# Table of mean nearest-neighbour distance and net spin moment per atom for films with (111) faces

This table covers 6 films with (111) faces. For each it gives mean nearest-neighbour distance and net spin moment per atom, as calculated with r2SCAN using the unnamed plane-wave code.

| crystal | crystal structure | film | mean nearest-neighbour distance (Å) | net moment per atom (μB) |
|---|---|---|---|---|
| GdPt3(111) | Cu3Au type | 11.8 Å | 2.87 | 1.765 |
| GdScPt6(111) | – | 9 Å, Sc at the surface | 2.81 | 0.881 |
| Fe2Co3Pt15(111) | – | 11 Å, Fe at the surface | 2.69 | 0.908 |
| Co(111) | fcc | 16.2 Å | 2.45 | 1.808 |
| CoPt3(111) | – | 11 Å, Co at the surface | 2.69 | 0.768 |
| MnPt3(111) | Cu3Au type | 9.1 Å | 2.73 | 1.203 |

In this table, the mean nearest-neighbour distance does not clearly track the net spin moment per atom. GdPt3(111) has the largest mean nearest-neighbour distance in the table, 2.87 Å. Co(111) has the smallest mean nearest-neighbour distance, 2.45 Å.